The calculations used PBEsol in VASP and cover 11 point defects in crystals that contain copper. For each, the table gives the outward shift of the neighbours and density of states near the Fermi level.

```
crystal	crystal structure	defect	mean outward shift of neighbours (Å)	DOS within 0.4 eV of the Fermi level (states/eV per atom)
NiCuSe2	P3m1	Ni vacancy (next to 3 Ni and 3 Se), cell of 35 atoms	0.09	0.560
Cu3Ag	Cu3Au type	Ag-on-Cu antisite, cell of 32 atoms	0.05	0.304
TiAl4Cu	Cmmm	Al-on-Cu antisite, cell of 24 atoms	0.04	0.520
CoNiCu4	R-3m	Co-on-Ni antisite, cell of 24 atoms	0.00	1.117
Al4CuRu	R-3m	Ru-on-Cu antisite, cell of 24 atoms	-0.01	0.448
MgCuSn	half-Heusler	Mg vacancy, cell of 23 atoms	-0.02	0.385
Al2Cu	I4/mcm	Al vacancy, cell of 23 atoms	-0.03	0.372
Ti2CuW2	Cm	W vacancy (site 2 of 2), cell of 24 atoms	-0.05	1.054
CaCu5	P6/mmm	Ca vacancy, cell of 35 atoms	-0.05	0.379
Al3CuAg	P3m1	Cu-on-Ag antisite, cell of 30 atoms	-0.06	0.302
CuO	P4_2/mmc	O vacancy, cell of 31 atoms	-0.15	0.571
```

Across the table, the outward shift of the neighbours spans from −0.15 Å for the O vacancy in CuO up to 0.09 Å for the Ni vacancy in NiCuSe2. No consistent trend connects the outward shift of the neighbours with the density of states near the Fermi level in this table.